Calculated transverse speed of sound and estimated Vickers hardness of crystals that contain aluminium

The table lists the calculated transverse speed of sound and estimated Vickers hardness of 12 crystals that contain aluminium, obtained with MACE-MPA-0 in MACE 0.3.16. These calculations do not show whether all of these crystals can be made, and some exist only on paper.

| crystal | transverse speed of sound (km/s) | estimated Vickers hardness (GPa) |
|---|---|---|
| AlGaIn2Sb4 (Pmm2) | 2.007 | 3.1 |
| Al2InAs3 (P3m1) | 2.523 | 4.2 |
| Al8SbAs4PN2 (Fmm2) | 2.870 | 4.6 |
| Al4Sb2AsP (Pm) | 2.858 | 4.6 |
| Al3GaInAs2P3 (Pm) | 3.179 | 5.6 |
| Al2Ga2InAsP4 (Cm) | 3.254 | 6.0 |
| AlP (Pa-3) | 4.052 | 6.2 |
| Al3Ga2AsP4 (Imm2) | 3.598 | 6.4 |
| Al4AsP3 (P-43m) | 4.004 | 6.5 |
| Al3Ga2AsN4 (Imm2) | 3.829 | 9.9 |
| Al2BN3 (P3m1) | 5.423 | 14.4 |
| Al2Ga3InN6 (Cm) | 4.270 | 14.7 |

Among these crystals, Al2BN3 has the highest transverse speed of sound, at 5.423 km/s, and AlGaIn2Sb4 the lowest transverse speed of sound, at 2.007 km/s. The crystals with a higher transverse speed of sound mostly also have a higher estimated Vickers hardness. Against this tendency, AlP has a higher transverse speed of sound than Al3Ga2AsN4 (4.052 km/s and 3.829 km/s) and still a lower estimated Vickers hardness (6.2 GPa and 9.9 GPa). The 3 crystals that contain antimony have a mean transverse speed of sound of 2.578 km/s, the others one of 3.792 km/s.